The table lists 7 crystals of space group I4/mmm that contain cobalt. For each crystal it gives the formation energy, density and mean nearest-neighbour distance. All values were calculated with PET-OMat-S in UPET.

```
crystal     formation energy (eV/atom)  density (g/cm³)  mean nearest-neighbour distance (Å)
AlCo2Cu2                        -0.071            7.820                               2.4540
AlGa2Co3                        -0.383            8.026                               2.4814
TiAl4Co6Mo                      -0.447            6.932                               2.4838
NdCo2Ge2                        -0.594            8.119                               2.5116
LaCo2Si2                        -0.729            6.442                               2.4626
ScCo2Si2                        -0.787            5.323                               2.3771
YCo2Si2                         -0.833            5.965                               2.4198
```

The density mostly grows with the mean nearest-neighbour distance. A few crystals may break this pattern. An exception: TiAl4Co6Mo has a mean nearest-neighbour distance of 2.4838 Å, above the 2.4540 Å of AlCo2Cu2. Its density, 6.932 g/cm³, is lower than the 7.820 g/cm³ of AlCo2Cu2.

Of all crystals here, NdCo2Ge2 has the highest density. Its value is 8.119 g/cm³. The lowest density is that of ScCo2Si2, at 5.323 g/cm³. Split the table by whether the crystals contain silicon. The 3 that do have a mean density of 5.910 g/cm³. The rest have 7.724 g/cm³.